# Work function and density of states near the Fermi level across films with (111) faces

Using Quantum ESPRESSO with LDA, we computed the work function and density of states near the Fermi level of 9 films with (111) faces. The table summarizes the results. Structural relaxation was done separately, with PBE.

\begin{tabular}{lrrrr}
\hline
crystal & crystal structure & film & work function (eV) & DOS within 0.2 eV of the Fermi level (states/eV per atom) \\
\hline
Ti2Ta(111) & – & 14 Å, Ta at the surface & 5.18 & 1.679 \\
Ta4Au(111) & – & 10 Å, Au at the surface & 4.95 & 1.167 \\
FePd3(111) & Cu3Au type & 11.2 Å & 5.36 & 0.998 \\
Co3Cu2(111) & – & 10 Å, Cu at the surface & 5.36 & 0.863 \\
CoSi2(111) & fluorite & 18.6 Å & 5.28 & 0.494 \\
LiZn(111) & Fd-3m & 14.2 Å & 3.10 & 0.344 \\
Ir2P(111) & antifluorite & 9.7 Å & 5.29 & 0.333 \\
NiSi2(111) & fluorite & 15.7 Å & 4.79 & 0.332 \\
Au(111) & fcc & 16.8 Å & 5.57 & 0.312 \\
\hline
\end{tabular}

Comparing work function with density of states near the Fermi level across the table reveals no clear pattern.